Calculated formation energy and Young's modulus of crystals of space group R-3m that contain boron

Using UPET with PET-OMAD-S, we computed the formation energy and Young's modulus of 9 crystals of space group R-3m that contain boron, and the table reports the results.

\begin{tabular}{lrr}
\hline
crystal & formation energy (eV/atom) & Young's modulus (GPa) \\
\hline
LuHf2B6 & -0.91 & 479.52 \\
Si2B13 & 0.26 & 224.25 \\
LuZr2B6 & -0.93 & 458.54 \\
Lu2ZrB6 & -0.78 & 375.77 \\
VMo2B6 & -0.48 & 447.85 \\
TaMo2B6 & -0.46 & 432.34 \\
Zr2TiB6 & -1.07 & 485.38 \\
NbMo2B6 & -0.48 & 419.58 \\
TaNb2B6 & -0.77 & 450.53 \\
\hline
\end{tabular}

The values of the formation energy span a range between Zr2TiB6, at -1.07 eV/atom, and Si2B13, at 0.26 eV/atom. In general, the formation energy is lower where the Young's modulus is higher, with some exceptions. An example that departs from the trend is VMo2B6. Its Young's modulus of 447.85 GPa lies above the 375.77 GPa of Lu2ZrB6, yet its formation energy is higher: -0.48 eV/atom against -0.78 eV/atom. Averaged over the 3 crystals that contain zirconium, the formation energy is -0.93 eV/atom. For the remaining crystals, the average is -0.47 eV/atom.